We look at 8 crystals of three elements. The table gives their band gap and effective hole mass. The values were calculated in CP2K with LDA. Before these calculations, the structures had been relaxed with r2SCAN. Unlike the other values, the mean atomic mass follows directly from the formula.

| crystal | structure | band gap (eV) | hole mass (mₑ) | mean atomic mass (u) |
|---|---|---|---|---|
| CsInCl2 | Cmcm | 1.6 | 0.62 | 80 |
| Ga5InN6 | P3m1 | 0.8 | 0.51 | 46 |
| Al2GaN3 | C222 | 3.3 | 0.61 | 28 |
| Zn5Te2Se3 | R3m | 0.4 | 0.16 | 82 |
| ScIn3N4 | Pm | 0.7 | 0.31 | 56 |
| Al2BN3 | P3m1 | 4.4 | 0.83 | 18 |
| TiGeO3 | Amm2 | 1.8 | 0.69 | 34 |
| BiBrO | Pnma | 2.5 | 1.10 | 102 |

The effective hole mass ranges from 0.16 mₑ for Zn5Te2Se3 to 1.10 mₑ for BiBrO. The band gap and the effective hole mass mostly rise together. A crystal with a larger band gap usually has a larger effective hole mass. The trend has exceptions. One is Al2GaN3. Its band gap is 3.3 eV, above the 1.8 eV of TiGeO3. But its effective hole mass, 0.61 mₑ, is smaller than the 0.69 mₑ of TiGeO3.